# Results for crystals that contain aluminium: elastic constant C11, shear modulus, Drude plasma energy and bulk modulus

We calculate the elastic constant C11, shear modulus, Drude plasma energy and bulk modulus of 7 crystals that contain aluminium with PBEsol, using the unnamed plane-wave code, and collect the results in the table below.

```
crystal           C11 (GPa)  shear modulus (GPa)  Drude plasma energy (eV)  bulk modulus (GPa)
Al2AsP (R-3m)         160.6                   49                       5.5                98.6
Ti2AlRu (P4/mmm)      226.4                   54                       3.6               160.6
Al3NiCu (P3m1)        238.2                   88                       5.7               130.0
TaAl3 (I4/mmm)        259.9                  110                       2.0               139.0
NbAlPtRu (P4mm)       325.8                   90                       5.2               227.4
AlRu (CsCl type)      342.2                  116                       7.9               220.2
Al3NiIrRu (P4mm)      344.0                  119                       4.6               210.6
```

The Drude plasma energy does not follow the elastic constant C11 in any clear way across these crystals. The Drude plasma energy is highest for AlRu, at 7.9 eV, and lowest for TaAl3, at 2.0 eV. AlRu and Al3NiIrRu have nearly the same elastic constant C11 (342.2 GPa and 344.0 GPa), but clearly different values of the Drude plasma energy (7.9 eV and 4.6 eV).